The following 6 crystals of space group Fmm2 are listed with their net spin moment per atom and mean nearest-neighbour distance, as calculated in VASP with r2SCAN.

```
crystal      net moment per atom (μB)  mean nearest-neighbour distance (Å)
Fe3Ni4Ir2                        1.46                                2.497
CoCu2SnS4                        0.00                                2.304
FeCoNi2B2                        0.69                                2.116
CoNi12PdPt2                      0.75                                2.474
Fe2SnPb3                         0.92                                2.870
Fe2Sn3Pb                         0.77                                2.794
```

Fe2SnPb3 has the largest mean nearest-neighbour distance in the table (2.870 Å), FeCoNi2B2 the smallest (2.116 Å). The table shows a tendency toward a larger net spin moment per atom in crystals with a larger mean nearest-neighbour distance. The tendency does not hold for CoCu2SnS4 and FeCoNi2B2. Although the mean nearest-neighbour distance of CoCu2SnS4 (2.304 Å) is larger than that of FeCoNi2B2 (2.116 Å), its net spin moment per atom (0.00 μB) is smaller than that of FeCoNi2B2 (0.69 μB).